**Notes on band gaps of crystals that contain barium**

For 10 crystals that contain barium I calculated the band gaps with WC, using SIESTA 5.4.2. The results are in the table. Structure relaxation was done earlier, with r2SCAN. The mean atomic mass in the table is not a calculated result. It follows from the formula. The band gaps are WC values, and these are usually smaller than measured ones.

| crystal | structure | band gap (eV) | mean atomic mass (u) |
|---|---|---|---|
| BaSrHf2O6 | P4/mmm | 3.5 | 67.8 |
| BaSrZr2O6 | P4/mmm | 3.1 | 50.3 |
| BaTi2PbO6 | P4/mmm | 1.8 | 53.6 |
| BaSrTi2O6 | P4/mmm | 1.7 | 41.7 |
| Ba3Ta2NiO9 | P-3m1 | 1.4 | 65.1 |
| Ba2N | R-3m | 0.0 | 96.2 |
| BaPd2As2 | P4/mmm | 0.0 | 100.0 |
| BaPtSi3 | I4mm | 0.0 | 83.3 |
| Ba3Ta2CoO9 | P-3m1 | 0.0 | 65.1 |
| Ba2Bi | I4/mmm | 0.0 | 161.2 |

In the series BaSrTi2O6 1.7 eV, BaSrZr2O6 3.1 eV, BaSrHf2O6 3.5 eV, where one element is replaced by the next one down its group, the band gap increases each time. As a rule in this table, a higher mean atomic mass goes together with a smaller band gap. One pair that does not fit is BaSrHf2O6 (mean atomic mass 67.8 u, band gap 3.5 eV) and BaSrTi2O6 (mean atomic mass 41.7 u, band gap 1.7 eV). The mean atomic mass of BaSrHf2O6 is higher, and still its band gap is larger.